# Point defects in crystals that contain oxygen: maximum gap near the Fermi level and maximum atomic spin moment

Given below are maximum gap near the Fermi level and maximum atomic spin moment of 14 point defects in crystals that contain oxygen, as calculated with PBEsol using CP2K 2026.2. Relaxation of the structures was done earlier, with r2SCAN, a different method.

| crystal | crystal structure | defect | max. gap near the Fermi level (eV) | max. spin moment of an atom (μB) |
|---|---|---|---|---|
| BaTiB2O6 | R-3 | B vacancy, cell of 29 atoms | 2.088 | 0.79 |
| HfTiO4 | P2_1/m | N-doped, cell of 24 atoms | 2.397 | 0.78 |
| Al2SiO5 | P-1 | Cd-doped, cell of 32 atoms | 4.380 | 0.38 |
| Ga2O3 | R-3c | 16.7% N | 1.180 | 0.84 |
| CaSeO4 | I4_1/a | Ca vacancy, cell of 23 atoms | 3.237 | 0.32 |
| HfSiO4 | I4_1/amd | Ru-doped, cell of 48 atoms | 1.634 | 2.96 |
| BaZrO3 | cubic perovskite | As-doped, cell of 40 atoms | 1.185 | 0.80 |
| CaCdC2O6 | R-3 | Ag-doped, cell of 40 atoms | 2.825 | 0.35 |
| LaAlO3 | R-3c | Cu-doped, cell of 70 atoms | 2.873 | 0.00 |
| LaTaO4 | P2_1/c | W-doped, cell of 24 atoms | 2.770 | 0.71 |
| ZnMoO4 | – | Li-doped, sheet, cell of 36 atoms | 2.935 | 0.08 |
| LuScB2O6 | R-3 | Lu vacancy, cell of 39 atoms | 4.038 | 0.35 |
| HfTi3O8 | Cm | O vacancy (site 3 of 8), cell of 35 atoms | 2.489 | 0.00 |
| Na2PHO4 | P2_1 | Cl-doped, cell of 32 atoms | 1.792 | 0.65 |

The maximum gap near the Fermi level ranges from 1.180 eV for Ga2O3 with 16.7% N to 4.380 eV for Cd-doped Al2SiO5. Where the maximum gap near the Fermi level is larger, the maximum atomic spin moment is usually smaller. The trend is not followed by Cd-doped Al2SiO5 and the O vacancy in HfTi3O8. The maximum gap near the Fermi level of Cd-doped Al2SiO5 is larger (4.380 eV, against 2.489 eV for the O vacancy in HfTi3O8), while the maximum atomic spin moment of Cd-doped Al2SiO5, at 0.38 μB, is larger than the 0.00 μB of the O vacancy in HfTi3O8.